## Crystals of space group R3m compared by elastic constant C12 and Young's modulus

I run MACE-MPA-0 calculations in MACE 0.3.16 for 18 crystals of space group R3m, and the table shows the resulting elastic constant C12 and Young's modulus.

| crystal | C12 (GPa) | Young's modulus (GPa) |
|---|---|---|
| TaNb3C3 | 195.5 | 203.8 |
| Ta2NbCo9 | 183.1 | 266.9 |
| TiTaNb2Co8 | 172.9 | 195.7 |
| HfVWC2 | 166.8 | 261.2 |
| Fe2Co2Ni | 109.3 | 129.8 |
| Mg2Zn5O7 | 96.3 | 118.1 |
| Mg3Zn4O7 | 92.9 | 120.3 |
| InB4Sb5 | 68.3 | 74.3 |
| Ga5P4N | 58.9 | 101.1 |
| YSc2Al2As5 | 50.2 | 95.1 |
| Ga5As2P3 | 49.5 | 102.5 |
| RbLuSO | 47.7 | 91.4 |
| Al2In3As4P | 46.1 | 66.8 |
| Si4Ge7Sn3 | 44.6 | 73.0 |
| GdAgS2 | 43.5 | 24.0 |
| In7Sb3P4 | 37.4 | 51.1 |
| LiAu2Sn2Pb | 36.9 | 36.3 |
| AlGaIn2SbAs3 | 35.5 | 58.1 |

Of all the crystals here, TaNb3C3 comes out with the highest elastic constant C12 (195.5 GPa), while AlGaIn2SbAs3 has the lowest (35.5 GPa). As a rule, though not a strict one, a crystal with a higher elastic constant C12 also has a higher Young's modulus. Compare InB4Sb5 with Ga5As2P3. The elastic constant C12 is 68.3 GPa for InB4Sb5 and 49.5 GPa for Ga5As2P3. The Young's modulus is 74.3 GPa and 102.5 GPa. So InB4Sb5 has the higher elastic constant C12 and yet the lower Young's modulus.